### Mean nearest-neighbour distance and density of crystals of space group P3m1

Listed here are 17 crystals of space group P3m1 with their mean nearest-neighbour distance and density, as calculated with SevenNet-0+D3(BJ) in SevenNet. The column of mean atomic mass needs no calculation, since the formula fixes it.

```
crystal       mean nearest-neighbour distance (Å)  density (g/cm³)  mean atomic mass (u)
Al4TeSeS2                                  2.4282            3.277                 47.33
ScAl3N4                                    1.9138            3.342                 22.74
ScCuS2                                     2.3152            4.063                 43.16
GaAlAs2                                    2.4554            4.473                 61.64
Ga2SeS                                     2.4047            4.523                 62.62
Ga4TeSeS2                                  2.4383            4.707                 68.70
AlGa3In2As6                                2.4854            5.129                 76.28
In4TeSeS2                                  2.6402            5.276                 91.25
Ga6In2Te3Se5                               2.5384            5.306                 89.10
Ga3SbAs2                                   2.4767            5.410                 80.13
SnSeS                                      2.6444            5.473                 76.58
Ga7InTe8                                   2.5832            5.517                101.48
W2Mo2TeSe7                                 2.5534            8.285                103.33
WMoTe2Se2                                  2.6038            8.553                115.49
WSeS                                       2.4645            8.711                 98.29
W2Te2SeS                                   2.5652            9.447                122.32
W4Te3Se5                                   2.6029            9.644                126.08
```

The largest mean nearest-neighbour distance in the table belongs to SnSeS (2.6444 Å), the smallest to ScAl3N4 (1.9138 Å). On the whole, the mean atomic mass is higher where the mean nearest-neighbour distance is larger. The mean atomic mass of SnSeS is lower than that of W2Mo2TeSe7 (76.58 u against 103.33 u), even though SnSeS has the larger mean nearest-neighbour distance (2.6444 Å against 2.5534 Å). Likewise, In4TeSeS2 runs against the tendency when set beside W2Te2SeS: its mean nearest-neighbour distance is larger (2.6402 Å against 2.5652 Å), while its mean atomic mass is lower (91.25 u against 122.32 u). In the series Al4TeSeS2 2.4282 Å, Ga4TeSeS2 2.4383 Å, In4TeSeS2 2.6402 Å a single element is replaced by the next one down its group each time, and each replacement raises the mean nearest-neighbour distance. Calculations of this kind do not show whether all of these crystals can be made, and some of them exist only on paper.